Below are elastic constant C11 and shear modulus of 18 crystals of space group P4mm. They come from SevenNet-l3i5 calculations run in SevenNet 0.13.0.

| crystal | C11 (GPa) | shear modulus (GPa) |
|---|---|---|
| Ti3VCN3 | 439.59 | 143.60 |
| NbCr2MoN2 | 305.48 | 60.79 |
| MoTeO6 | 292.97 | 100.05 |
| Al3NiRhRu | 278.28 | 55.12 |
| CaTaNO2 | 275.62 | 44.14 |
| TaWSi3Ge | 264.09 | 85.52 |
| RuWSi3Ge | 262.60 | 71.60 |
| NiCu2Ir | 260.64 | 56.72 |
| AlAgPtIr | 241.45 | 43.28 |
| Ti2Al5Co2Rh5 | 236.38 | 51.39 |
| AlGaCoPd | 223.37 | 36.49 |
| MnAlCoCu | 196.13 | 55.93 |
| Mn3CoNiPt | 187.04 | 53.85 |
| Mn3GaCo3Pb | 142.52 | 66.60 |
| TiAlCuPt | 133.07 | 23.40 |
| FeCu2MoSb2 | 131.97 | 19.47 |
| TiPbTeO2 | 130.04 | 21.54 |
| Ba2CoNiTe4 | 62.85 | 12.77 |

Where the shear modulus is higher, the elastic constant C11 is usually higher too. One exception involves Mn3GaCo3Pb and CaTaNO2. Of the two, Mn3GaCo3Pb has the higher shear modulus, 66.60 GPa to 44.14 GPa. Its elastic constant C11, at 142.52 GPa, is lower than the 275.62 GPa of CaTaNO2. Averaged over the 3 crystals that contain nitrogen, the shear modulus is 82.84 GPa. The remaining crystals give 50.25 GPa.

Calculations of this kind do not show whether all of these crystals can be made. Some exist only on paper.